**On the volume per atom, lattice parameter b and formation energy of crystals of space group P2/m that contain nitrogen**

The table below lists the volume per atom, lattice parameter b and formation energy of 9 crystals of space group P2/m that contain nitrogen, as they were calculated with MACE-MPA-0 in MACE.

```
crystal    volume per atom (Å³)  b (Å)  formation energy (eV/atom)
Y6ScInN8                  14.16  3.433                      -1.495
Y6ScGaN8                  13.83  3.389                      -1.483
Y6ScAlN8                  13.61  3.380                      -1.588
Y6ScBN8                   13.59  3.289                      -1.209
YScIn2N4                  13.07  3.368                      -0.755
WMoN                      11.94  2.894                      -0.166
Sc2GaInN4                 11.37  3.218                      -0.880
HfTa2NbN4                 11.14  3.155                      -1.160
ZrTiCr2N4                  9.69  3.075                      -1.019
```

Of all the crystals listed, Y6ScInN8 had the largest lattice parameter b and WMoN the smallest. In most cases, a crystal with a larger volume per atom than another also had a larger lattice parameter b.

This did not hold for WMoN and HfTa2NbN4. The volume per atom of WMoN was larger (11.94 Å³ against 11.14 Å³), while its lattice parameter b was smaller (2.894 Å against 3.155 Å). The series Y6ScBN8 3.289 Å, Y6ScAlN8 3.380 Å, Y6ScGaN8 3.389 Å, Y6ScInN8 3.433 Å showed a steady rise of the lattice parameter b as one element was replaced by the next one down its group. The mean lattice parameter b was 3.346 Å for the 6 crystals that contain scandium and 3.041 Å for the others.